# Values of electron affinity, ionisation energy and minimum direct gap for a set of films that contain tellurium

Here we have 9 films that contain tellurium. For each one the table gives the electron affinity, ionisation energy and minimum direct gap. These are calculated values, from LDA runs in CP2K. Keep in mind where the structures come from. They were relaxed earlier with PBEsol.

| crystal | crystal structure | film | electron affinity (eV) | ionisation energy (eV) | minimum direct gap (eV) |
|---|---|---|---|---|---|
| KAlTe2(101) | I4/mcm | 5.3 Å | 2.6 | 4.7 | 2.26 |
| Cd3HgTe4(010) | Cm | 6.9 Å | 3.8 | 5.5 | 1.69 |
| NaBiTe2(11-20) | R3m | 7.9 Å | 4.3 | 5.1 | 0.87 |
| Sb4Te3Se3(010) | C2/m | 8.3 Å | 4.3 | 5.1 | 0.84 |
| Ge3SnTe2Se2(010) | Cm | 4.1 Å | 4.1 | 4.9 | 0.84 |
| Pb5Te2Se3(100) | C2/m | 6.4 Å | 4.1 | 4.9 | 0.76 |
| GeSn2Te2Se(11-20) | P3m1 | 8.5 Å | 4.3 | 4.9 | 0.71 |
| GaIn3Te4(100) | I-42m | 4.1 Å | 4.6 | 5.0 | 0.57 |
| Pb3Te2Se(10-10) | P-3m1 | 11.6 Å | 4.4 | 4.7 | 0.42 |

For KAlTe2(101) the minimum direct gap is 2.26 eV. No crystal in the table goes above that. For Pb3Te2Se(10-10) it is 0.42 eV, and none goes below. A rough rule holds in this set. A larger minimum direct gap tends to come with a smaller electron affinity. Treat it as a tendency only. Here is a case that breaks the rule. NaBiTe2(11-20) has a minimum direct gap of 0.87 eV, Pb5Te2Se3(100) one of 0.76 eV. So the minimum direct gap is larger for NaBiTe2(11-20). Its electron affinity is 4.3 eV, though, and that is larger than 4.1 eV for Pb5Te2Se3(100). Compare two groups. Group one: the 5 crystals that contain selenium, with a mean minimum direct gap of 0.71 eV. Group two: the rest, with 1.35 eV.